Here are 14 sheets that contain lead, with their band gap and ionisation energy as calculated with HSE06@PBE using GPAW 26.7.0. Before these calculations, the crystal structures had been relaxed with rev-vdW-DF2.

```
crystal          form  band gap (eV)  ionisation energy (eV)
PbCl2    single layer           4.05                    8.05
PbBrF        2 layers           3.70                    7.76
PbBr2        4 layers           3.36                    7.41
CdPbBr4  single layer           3.81                    7.34
PbIF     single layer           3.13                    7.12
PbSeO3   single layer           4.87                    6.82
Pb3SO6   single layer           3.74                    6.75
PbC2O4       2 layers           4.35                    6.68
PbI2         3 layers           2.98                    6.58
GePbS3       2 layers           2.71                    6.42
SnPbO2   single layer           3.40                    5.33
GePbO2       2 layers           2.85                    5.20
Sn2PbO3      2 layers           2.12                    4.98
PbSe         4 layers           1.35                    4.75
```

As a rule, ionisation energy and band gap rise together in this table. Not every pair fits. With an ionisation energy of 7.41 eV, PbBr2 is ahead of PbC2O4 at 6.68 eV, but its band gap of 3.36 eV is smaller than the 4.35 eV of PbC2O4. PbSeO3 tops the list for band gap with 4.87 eV, while PbSe comes last with 1.35 eV.